We consider 12 crystals of space group P4/mmm. Their shear modulus, elastic constant C44 and minimum direct gap were calculated with the unnamed code at the PBE level and are listed below.

| crystal | shear modulus (GPa) | C44 (GPa) | minimum direct gap (eV) |
|---|---|---|---|
| KLaHf2O6 | 90.24 | 73.80 | 3.557 |
| LaTi2AgO6 | 79.73 | 65.21 | 2.123 |
| Ba2ScTaO6 | 92.39 | 85.46 | 1.331 |
| Ba2TaAlO6 | 104.26 | 118.27 | 1.438 |
| WMoO6 | 120.45 | 66.33 | 0.256 |
| Ba2ZrPbO6 | 75.75 | 68.41 | 0.621 |
| Sr2TiPbO6 | 75.57 | 65.09 | 0.816 |
| Sr2TiSnO6 | 96.09 | 91.61 | 2.325 |
| LaTi2AuO6 | 62.12 | 40.35 | 1.707 |
| HfAl2SnO6 | 116.24 | 126.34 | 2.251 |
| LaTi2CuO6 | 64.53 | 39.60 | 1.366 |
| ScInN2 | 111.35 | 126.32 | 0.688 |

On the whole, the crystals with the higher shear modulus are also those with the higher elastic constant C44. An exception is WMoO6. Its shear modulus of 120.45 GPa exceeds the 96.09 GPa of Sr2TiSnO6, but its elastic constant C44, 66.33 GPa, is lower than that of Sr2TiSnO6, 91.61 GPa. Along LaTi2CuO6 39.60 GPa, LaTi2AgO6 65.21 GPa, LaTi2AuO6 40.35 GPa, where one element descends its group, the elastic constant C44 does not move steadily up or down.

It should be kept in mind that such calculations do not establish whether every one of these crystals can be made. Some are known only on paper.